The band gap, formation energy and lattice parameter a of 7 crystals of space group I-42d are given below. These values come from calculations with vdW-DF3-opt2 in Quantum ESPRESSO. The mean atomic mass is not a calculated result. It follows directly from the chemical formula.

```
crystal	band gap (eV)	mean atomic mass (u)	formation energy (eV/atom)	a (Å)
NaGaS2	2.440	39.2	-1.05	6.3612
KGaS2	2.372	43.2	-1.12	6.9394
MgSiAs2	1.211	50.6	-0.31	5.9454
AgGaS2	0.842	60.4	-0.58	5.7289
GaCuS2	0.665	49.3	-0.67	5.3198
MgGeAs2	0.501	61.7	-0.26	5.9904
GaAuS2	0.000	82.7	-0.42	5.6572
```

Next we compare the lattice parameter a with the band gap. Crystals with a larger lattice parameter a mostly have a larger band gap as well. An example against the trend is MgGeAs2 compared with AgGaS2. With 5.9904 Å against 5.7289 Å, MgGeAs2 has the larger lattice parameter a. Its band gap, however, is smaller: 0.501 eV against 0.842 eV. For KGaS2 the lattice parameter a is 6.9394 Å, the largest value in the table. For GaCuS2 it is 5.3198 Å, the smallest value.